**Results for point defects in crystals that contain sulfur: maximum atomic spin moment, distance to the site's neighbours and change in volume per atom**

In the table I have put together the maximum atomic spin moment, distance to the site's neighbours and change in volume per atom of 6 point defects in crystals that contain sulfur. I calculated every value myself in VASP 6.6.1 at the PBE+D3(BJ) level.

<table>
<tr><th>crystal</th><th>crystal structure</th><th>defect</th><th>max. spin moment of an atom (μB)</th><th>mean distance to neighbours (Å)</th><th>change in volume (%)</th></tr>
<tr><td>VMoSeS3</td><td>P3m1</td><td>Bi-doped, cell of 24 atoms</td><td>0.0</td><td>2.63</td><td>5.75</td></tr>
<tr><td>VMoS4</td><td>P-3m1</td><td>4.17% P</td><td>0.7</td><td>2.36</td><td>−0.58</td></tr>
<tr><td>MoS2</td><td>P6_3/mmc</td><td>Fe-doped, +1% biaxial strain in the (0001) plane, cell of 24 atoms</td><td>1.8</td><td>2.33</td><td>−0.56</td></tr>
<tr><td>Al2SeS</td><td>P-6m2</td><td>12.5% P</td><td>0.2</td><td>2.30</td><td>−0.91</td></tr>
<tr><td>VWSe2S2</td><td>P-6m2</td><td>P-doped, cell of 24 atoms</td><td>0.5</td><td>2.33</td><td>−1.20</td></tr>
<tr><td>Se5S</td><td>C2</td><td>Br-doped, cell of 36 atoms</td><td>0.3</td><td>2.74</td><td>1.24</td></tr>
</table>

Of all the crystals in the table, Bi-doped VMoSeS3 has the largest change in volume per atom (5.75 %) and P-doped VWSe2S2 the smallest (−1.20 %). In general I found that a larger change in volume per atom goes together with a larger distance to the site's neighbours, but not in every case. I noticed at least one case that does not fit. With 5.75 %, the change in volume per atom of Bi-doped VMoSeS3 is larger than the 1.24 % of Br-doped Se5S, but the distance to the site's neighbours of Bi-doped VMoSeS3 is smaller, at 2.63 Å against 2.74 Å.